# Effective hole mass, formation energy and minimum direct gap in a set of crystals of space group I-4m2

For 13 crystals of space group I-4m2, I calculated effective hole mass, formation energy and minimum direct gap with r2SCAN in the unnamed plane-wave code, and the table collects them.

| crystal | hole mass (mₑ) | formation energy (eV/atom) | minimum direct gap (eV) |
|---|---|---|---|
| MgZn2Hg2Te5 | 0.2 | -0.498 | 0.7 |
| YNbSiGeS8 | 1.1 | -0.956 | 1.0 |
| ZnCd4Te4Se | 0.2 | -0.591 | 1.1 |
| Cd5S4O | 0.4 | -0.866 | 1.2 |
| La3Ti2N3O4 | 0.6 | -2.776 | 1.4 |
| La3Ge2N3O4 | 1.1 | -1.994 | 1.5 |
| Al5As2P3 | 0.4 | -0.696 | 1.9 |
| La3Si2N3O4 | 1.1 | -2.423 | 2.2 |
| HfSi2GeO8 | 2.0 | -2.685 | 2.2 |
| ZrTiO4 | 2.7 | -3.484 | 2.9 |
| LuScV2O8 | 5.3 | -3.192 | 3.1 |
| NbAlSiGeO8 | 2.3 | -2.566 | 4.2 |
| LuScTa2O8 | 1.5 | -3.308 | 4.5 |

There is a tendency for effective hole mass and minimum direct gap to rise together: where the effective hole mass is larger, the minimum direct gap is usually larger too. Not every crystal follows the trend. For YNbSiGeS8 the effective hole mass is 1.1 mₑ, larger than the 0.4 mₑ of Al5As2P3, and still its minimum direct gap (1.0 eV) is smaller than that of Al5As2P3 (1.9 eV).